Calculated maximum zone-centre phonon frequency without LO shift and shear modulus of crystals of space group Pmn2_1

For this exercise, 12 crystals of space group Pmn2_1 were calculated with PET-OMat-S in UPET 0.3.1, and the table gives their maximum zone-centre phonon frequency without LO shift and shear modulus.

| crystal | max. phonon at Γ, no LO shift (cm⁻¹) | shear modulus (GPa) |
|---|---|---|
| ScVGe2 | 278.11 | 62.12 |
| AlNi2As | 337.64 | 41.29 |
| MgCuSe2 | 275.71 | 6.75 |
| TiMnSi2 | 445.94 | 80.95 |
| RuAsN | 597.02 | 135.10 |
| ZrMnSi2 | 415.16 | 81.57 |
| TiAl2Ni | 400.43 | 48.45 |
| HfMnSi2 | 426.28 | 81.47 |
| Fe3NiP2 | 452.37 | 83.51 |
| Cr2AsP | 397.06 | 97.21 |
| Ta2VN3 | 679.80 | 219.40 |
| InCoAgSb | 232.44 | 24.17 |

The highest shear modulus in the table is that of Ta2VN3, at 219.40 GPa. At the other end stands MgCuSe2, with 6.75 GPa. If we order the crystals by maximum zone-centre phonon frequency without LO shift, the shear modulus mostly increases along the list as well.

Check TiMnSi2 and Cr2AsP for yourself. TiMnSi2 has the higher maximum zone-centre phonon frequency without LO shift (445.94 cm⁻¹, against 397.06 cm⁻¹ for Cr2AsP), yet its shear modulus (80.95 GPa) is lower than that of Cr2AsP (97.21 GPa). When one element is replaced by the one below it, the shear modulus does not always change the same way (TiMnSi2 80.95 GPa, ZrMnSi2 81.57 GPa, HfMnSi2 81.47 GPa).